For 6 crystals that contain zirconium, the density, refractive index and static permittivity were calculated with PBEsol, using the unnamed code, and the results are collected in the following table. Of the quantities listed, only the mean atomic mass is independent of the calculations, since it is fixed by the formula.

```
crystal    structure  density (g/cm³)  long-wavelength refractive index  mean atomic mass (u)  static relative permittivity
ZrZnN2          P3m1             6.35                              2.98                 46.15                         35.66
Zr5HfN8          I-4             5.71                              2.69                 53.33                         17.88
ZrSi4GeN8         Pm             3.91                              2.27                 27.73                         10.40
MgZrTiO5      Cmc2_1             4.10                              2.12                 30.42                         21.53
ZrIn2F6         C2/m             4.20                              1.83                 48.32                         24.05
Cs2ZrCl6       Fm-3m             3.40                              1.75                 63.30                          7.08
```

The table shows a broad tendency for the density to follow the static permittivity: where the static permittivity is higher, the density is usually higher too. MgZrTiO5 departs from this trend. Its static permittivity is higher than that of Zr5HfN8 (21.53 against 17.88), yet its density is lower (4.10 g/cm³ against 5.71 g/cm³).